This table gives calculated values of work function, density of states near the Fermi level and mean nearest-neighbour distance for 10 films with (001) faces. The calculations were done with PBEsol in VASP 6.6.1.

```
crystal        crystal structure                     film  work function (eV)  DOS within 0.2 eV of the Fermi level (states/eV per atom)  mean nearest-neighbour distance (Å)
LiTiO2(001)                    –   8 Å, Ti at the surface               2.427                                                        0.2                                2.000
CoNi3Si4(001)                  –  11 Å, Co at the surface               4.542                                                        0.4                                2.246
HfNb2CN2(001)               Immm                    9.4 Å               3.228                                                        0.4                                2.140
NiSi(001)                      –  11 Å, Ni at the surface               4.466                                                        0.4                                2.259
Al4NiCu(001)                   –  13 Å, Ni at the surface               4.438                                                        0.4                                2.523
RuO2(001)                      –   8 Å, Ru at the surface               4.363                                                        0.5                                1.880
Ta2C(001)                   Pbcn                   10.7 Å               3.618                                                        0.5                                2.125
Ti2MoSi6(001)               C222                    6.5 Å               3.710                                                        0.9                                2.550
Fe3Ni2(001)                    –  13 Å, Ni at the surface               4.558                                                        0.9                                2.409
Co2C(001)                   Pnnm                   11.4 Å               5.202                                                        1.3                                1.852
```

Sorting the table by work function does not put the mean nearest-neighbour distance into any recognisable order. Although Al4NiCu(001) and RuO2(001) are almost level in work function (4.438 eV against 4.363 eV), the mean nearest-neighbour distance of Al4NiCu(001) is 2.523 Å and that of RuO2(001) is 1.880 Å.